The table below lists the minimum direct gaps of 9 crystals of space group R-3m, calculated at the TASK level with GPAW. The geometries were taken from earlier relaxations performed with PBE. The mean atomic mass is not a calculated result but follows directly from the chemical formula.

```
crystal,minimum direct gap (eV),mean atomic mass (u)
Rb3Au3Sb2,2.3,136.35
NaLuS2,4.6,65.52
KLuS2,4.6,69.55
SrCN2,5.9,31.91
Li2BrCl,8.1,32.31
MgCN2,6.4,16.08
Pb2SeS,1.5,131.36
MgCdS2,3.1,50.21
CsLuS2,4.3,93.00
```

The minimum direct gap ranges from 1.5 eV for Pb2SeS to 8.1 eV for Li2BrCl. Across the table, the minimum direct gap generally runs opposite to the mean atomic mass: where the mean atomic mass is higher, the minimum direct gap is usually smaller. Not all pairs follow the trend. For KLuS2, the mean atomic mass is higher than for MgCdS2 (69.55 u against 50.21 u), while the minimum direct gap of KLuS2 (4.6 eV) is larger than that of MgCdS2 (3.1 eV).